Table of change in volume per atom and distance to the site's neighbours for bismuth-doped crystals

The table below lists the change in volume per atom and distance to the site's neighbours of 19 bismuth-doped crystals, which we calculate with PBE in GPAW 26.7.0.

```
crystal    crystal structure                                                               defect  change in volume (%)  mean distance to neighbours (Å)
Si3GeC2                I-4m2                                           Bi-doped, cell of 30 atoms                  5.20                           2.4589
SiGe                      Pm                                           Bi-doped, cell of 24 atoms                  4.21                           2.6838
NbSiC2                P6_3mc                                           Bi-doped, cell of 32 atoms                  4.04                           2.3149
HfGeO4                P6_3mc                                           Bi-doped, cell of 36 atoms                  3.47                           2.0903
Be4Se3S                P-43m                                           Bi-doped, cell of 32 atoms                  3.44                           2.4558
Si6Ge5Sn                  Cm                                           Bi-doped, cell of 24 atoms                  3.42                           2.7262
BeGeAs2                  R3m                                           Bi-doped, cell of 28 atoms                  2.88                           2.7627
MgHfAl2O6               Imm2                                           Bi-doped, cell of 40 atoms                  2.85                           2.4734
TiPtGe          half-Heusler                                           Bi-doped, cell of 24 atoms                  2.75                           2.7161
Zn2CdSe3                P3m1                                           Bi-doped, cell of 24 atoms                  2.72                           2.6889
CaPd2Ge2              I4/mmm  Bi-doped, −1.5% biaxial strain in the (001) plane, cell of 25 atoms                  2.32                           2.7673
Ge                     Pm-3m                                           Bi-doped, cell of 32 atoms                  2.19                           2.8895
Ge11Sn                  P3m1                                           Bi-doped, cell of 48 atoms                  2.02                           2.7520
Si2Ge13Sn               P3m1                                           Bi-doped, cell of 48 atoms                  1.80                           2.8021
SiSn                    P3m1                                           Bi-doped, cell of 24 atoms                  1.44                           2.7466
Si3Ge5                  P3m1                                           Bi-doped, cell of 72 atoms                  1.24                           2.6976
InAs                    Imm2    Bi-doped, +3% biaxial strain in the (110) plane, cell of 32 atoms                  0.97                           2.9039
Ga3SbAs2                P3m1                                           Bi-doped, cell of 36 atoms                  0.67                           2.7073
Te5Se                     P2                                           Bi-doped, cell of 24 atoms                  0.06                           3.0058
```

Crystals with a larger change in volume per atom mostly have a smaller distance to the site's neighbours. One departure is seen for Bi-doped BeGeAs2, whose change in volume per atom of 2.88 % is larger than the 1.24 % of Bi-doped Si3Ge5, while its distance to the site's neighbours of 2.7627 Å is larger than the 2.6976 Å of Bi-doped Si3Ge5.